### Table of Debye temperature and elastic constant C12 for crystals of space group R3m

With PET-OMAD-S in UPET 0.3.1, we calculate the Debye temperature and elastic constant C12 of 12 crystals of space group R3m and list them below.

```
crystal,elastic Debye temperature (K),C12 (GPa)
BaSrAsI,171.83,14.14
Cd2SnPb2S5,229.27,43.14
VGe2Sb,239.13,53.21
Ca4In4SbAs3,271.74,24.25
InBSbAs,290.15,39.36
HfTiC,352.08,74.48
LiSiGe,370.88,34.17
GaBAs2,399.68,47.66
Ga7AsN6,445.70,88.51
Ga2PN,448.19,64.14
Si9C,589.43,58.98
HfSiGe4N8,645.54,167.57
```

Crystals with a higher elastic constant C12 mostly have a higher Debye temperature as well. Compare VGe2Sb and LiSiGe. The elastic constant C12 of VGe2Sb is higher, 53.21 GPa against 34.17 GPa, but its Debye temperature is lower: 239.13 K against 370.88 K.